### Computed degree of spin polarisation near the Fermi level and maximum atomic spin moment across crystals that contain silver

We calculate degree of spin polarisation near the Fermi level and maximum atomic spin moment for 12 crystals that contain silver with PBEsol, using FLEUR, and list them below. These calculations use structures relaxed earlier with PBE. The atomic mass column needs no calculation. Each value derives from the formula.

```
crystal        structure  degree of spin polarisation (%)  mean atomic mass (u)  max. spin moment of an atom (μB)
NiAgRu              Fmm2                               19                    89                               0.5
PrAg2Si2          I4/mmm                               90                    83                               2.1
CoAgW2              Pmmm                               19                   134                               0.5
CoAg                R-3m                               73                    83                               1.9
Co3Ag         Cu3Au type                               76                    71                               1.8
CoCu2Ag             P2/m                               64                    73                               1.6
Cd3CoAgAu3          P4mm                               47                   137                               1.5
FeAg              P4/mmm                               71                    82                               2.9
MnAgSi      half-Heusler                               66                    64                               3.8
Mn2Al4NiAg          Pmmm                               19                    48                               2.2
K2FeAgH6          P4/mmm                               81                    25                               2.1
CoAgRu2             Pmmm                               11                    92                               0.9
```

Averaged over the 6 crystals that contain cobalt, the maximum atomic spin moment is 1.4 μB. The others average 2.3 μB. Sorting by maximum atomic spin moment roughly reverses the order by mean atomic mass: the larger the maximum atomic spin moment, the lower the mean atomic mass, on the whole. Not every pair follows the rule. The maximum atomic spin moment of PrAg2Si2 is larger than that of Co3Ag, 2.1 μB against 1.8 μB, yet its mean atomic mass, 83 u, is higher than that of Co3Ag, 71 u.

Some of these crystals exist only on paper. Whether each can be made lies outside what these calculations show.